### Tin vacancies in crystals that contain tin: maximum shift of a host atom, outward shift of the neighbours and density of states near the Fermi level

Table contents: maximum shift of a host atom, outward shift of the neighbours and density of states near the Fermi level of 10 tin vacancies in crystals that contain tin, from PBEsol calculations performed with the unnamed code.

```
crystal,crystal structure,defect,max. shift of a host atom (Å),mean outward shift of neighbours (Å),DOS within 0.4 eV of the Fermi level (states/eV per atom)
InSnPBr,R3m,"Sn vacancy, cell of 27 atoms",0.227,0.23,0.4
CuAu5Sn6,P-3m1,"Sn vacancy (site 3 of 3), cell of 35 atoms",0.076,0.02,0.4
Nb4Sn3,I4/mmm,"Sn vacancy (14-fold site), cell of 34 atoms",0.152,-0.05,0.6
FeCu2SnSe4,I-42m,"Sn vacancy, cell of 31 atoms",0.118,-0.09,0.5
Cu6GeSn,Pmm2,"Sn vacancy, cell of 31 atoms",0.161,-0.10,0.3
La2ZnPd2Sn,Pc,"Sn vacancy, cell of 23 atoms",0.653,-0.31,0.7
SiGe3Sn4,Pm,"Sn vacancy (site 1 of 4), cell of 31 atoms",0.576,-0.51,0.3
SiGe6Sn,P3m1,"Sn vacancy, cell of 31 atoms",0.637,-0.54,0.2
Si2Ge7Sn,R3m,"Sn vacancy, cell of 39 atoms",0.669,-0.57,0.2
GeSn,wurtzite,"Sn vacancy, cell of 35 atoms",0.684,-0.58,0.2
```

The Sn vacancy in GeSn has the largest maximum shift of a host atom in the table (0.684 Å), and the Sn vacancy in CuAu5Sn6 has the smallest maximum shift of a host atom (0.076 Å). Crystals with a larger outward shift of the neighbours tend to have a smaller maximum shift of a host atom. Compared with the Sn vacancy in FeCu2SnSe4, the Sn vacancy in InSnPBr has a larger outward shift of the neighbours (0.23 Å against −0.09 Å), while its maximum shift of a host atom is larger (0.227 Å against 0.118 Å).